**Worked example: lattice parameter a and band gap of crystals of space group Fd-3m that contain aluminium**

In the table that follows, each of 8 crystals of space group Fd-3m that contain aluminium is listed with its lattice parameter a and band gap, as calculated in GPAW with r2SCAN.

| crystal | a (Å) | band gap (eV) |
|---|---|---|
| MgAl | 6.71 | 0.00 |
| AlTlO2 | 8.02 | 2.59 |
| CsAlO2 | 8.15 | 5.31 |
| AlH3 | 9.00 | 3.82 |
| RbAlO2 | 8.05 | 4.22 |
| KAlO2 | 8.01 | 3.68 |
| ZnAl | 6.33 | 0.00 |
| LiAl | 6.36 | 0.00 |

Consider KAlO2 3.68 eV, RbAlO2 4.22 eV, CsAlO2 5.31 eV. Here one element moves down its group while the rest stays the same, and the band gap grows with every step. If we order the crystals by lattice parameter a, the band gap mostly increases along the list, so a larger lattice parameter a tends to come with a larger band gap. One exception is AlTlO2 compared with KAlO2. Its lattice parameter a of 8.02 Å exceeds the 8.01 Å of KAlO2, while its band gap of 2.59 eV is smaller than the 3.68 eV of KAlO2. Averaging the band gap over the 4 crystals that contain oxygen gives 3.95 eV, compared with 0.95 eV for the rest.